## Calculated maximum zone-centre phonon frequency without LO shift, elastic constant C44, elastic constant C13 and shear modulus of crystals that contain nitrogen

Below are 19 crystals that contain nitrogen with their maximum zone-centre phonon frequency without LO shift, elastic constant C44, elastic constant C13 and shear modulus, as calculated in the unnamed code with LDA.

| crystal | structure | max. phonon at Γ, no LO shift (cm⁻¹) | C44 (GPa) | C13 (GPa) | shear modulus (GPa) |
|---|---|---|---|---|---|
| Ta2VN3 | R32 | 655 | 264.61 | 170.2 | 257.24 |
| Ta2NbN3 | R32 | 594 | 259.79 | 167.7 | 255.94 |
| Ta2WN3 | R32 | 588 | 201.30 | 223.7 | 229.31 |
| HfWN2 | P-6m2 | 602 | 210.55 | 177.7 | 217.53 |
| WN | WC type | 495 | 138.02 | 299.3 | 191.63 |
| Mn6NiIrN2 | P4/mmm | 781 | 141.59 | 162.4 | 187.21 |
| Hf4CN2 | I4/mmm | 666 | 134.09 | 127.0 | 129.60 |
| Y2ScAlN4 | R-3m | 651 | 127.90 | 106.1 | 121.96 |
| Y2ScInN4 | R-3m | 594 | 100.47 | 105.0 | 114.53 |
| TiInN2 | P4/mmm | 539 | 99.44 | 161.1 | 112.80 |
| TiSi5N8 | I-4 | 938 | 153.48 | 200.5 | 100.42 |
| Y2ScGaN4 | R-3m | 616 | 91.28 | 107.8 | 92.39 |
| MgSiN2 | R3m | 1061 | 59.11 | 65.8 | 86.44 |
| InAlN2 | P3m1 | 722 | 62.27 | 109.3 | 75.53 |
| MgGeN2 | R3m | 841 | 55.30 | 64.6 | 74.49 |
| GaInN2 | P3m1 | 701 | 60.35 | 102.5 | 73.97 |
| MgSnN2 | R3m | 681 | 45.88 | 64.9 | 57.74 |
| B2PN | P-6m2 | 1375 | 10.27 | 1.6 | 47.82 |
| ScInN2 | P3m1 | 631 | 69.04 | 126.2 | 27.36 |

There is a rough trend that the elastic constant C13 is higher where the elastic constant C44 is higher. The trend breaks for Ta2NbN3 and WN. Ta2NbN3 has an elastic constant C44 of 259.79 GPa and WN one of 138.02 GPa, yet the elastic constant C13 is 167.7 GPa for Ta2NbN3 and 299.3 GPa for WN, so lower for Ta2NbN3. The mean elastic constant C13 is 233.6 GPa for the 3 crystals that contain tungsten and 115.2 GPa for all other crystals in the table.